### Mean nearest-neighbour distance and effective hole mass of crystals that contain sulfur

We calculated mean nearest-neighbour distance and effective hole mass for 15 crystals that contain sulfur. All values come from vdW-DF-C09 calculations carried out in SIESTA.

| crystal | mean nearest-neighbour distance (Å) | hole mass (mₑ) |
|---|---|---|
| Bi4Se3SCl4 (Pm) | 2.84 | 1.725 |
| Bi4Se3S3 (P2/m) | 2.84 | 0.167 |
| Bi4SeS5 (Pm) | 2.81 | 0.202 |
| Ag2PbS2 (P-3m1) | 2.69 | 1.036 |
| Cd2SeS (P3m1) | 2.57 | 0.302 |
| W4Te5S3 (Cm) | 2.55 | 1.517 |
| ZrHf2S6 (C2/m) | 2.54 | 0.578 |
| WMoTe2S2 (Cm) | 2.53 | 0.856 |
| Cd4HgS5 (Cm) | 2.52 | 0.234 |
| W2Se3S (P3m1) | 2.51 | 0.786 |
| HfPtS4 (P2/m) | 2.45 | 0.523 |
| LiSbSO (R3m) | 2.45 | 0.707 |
| MgZn2SeS2 (P3m1) | 2.40 | 0.377 |
| Al2Cu2SeS3 (C2) | 2.30 | 0.560 |
| Lu2VAsS8 (I-4m2) | 2.28 | 1.100 |

Sorting the crystals by effective hole mass does not bring any clear order into their mean nearest-neighbour distances.